## A table of Young's modulus and bulk modulus for crystals of space group Fm-3m

For 11 crystals of space group Fm-3m I computed the Young's modulus and bulk modulus with PBEsol in VASP. The table gives the results.

| crystal | Young's modulus (GPa) | bulk modulus (GPa) |
|---|---|---|
| Tl2PtCl6 | 24 | 20.07 |
| Cs2GaAgF6 | 39 | 51.51 |
| Rb2KAlF6 | 51 | 42.88 |
| Ba2NaBrO6 | 131 | 90.34 |
| NbVAg2O6 | 199 | 212.70 |
| Ni7Sb | 208 | 207.28 |
| Ba2YNbO6 | 208 | 148.52 |
| SrMgTi2O6 | 269 | 189.43 |
| Sr2HfFeO6 | 272 | 187.65 |
| Sr2TiGeO6 | 295 | 185.99 |
| Sr2SiGeO6 | 343 | 199.04 |

The Young's modulus and the bulk modulus tend to go together: a higher Young's modulus mostly comes with a higher bulk modulus. Sr2TiGeO6 and NbVAg2O6 go against this. Sr2TiGeO6 has the higher Young's modulus of the two (295 GPa against 199 GPa), but its bulk modulus of 185.99 GPa is lower than the 212.70 GPa of NbVAg2O6. The bulk modulus ranges from 20.07 GPa for Tl2PtCl6 to 212.70 GPa for NbVAg2O6.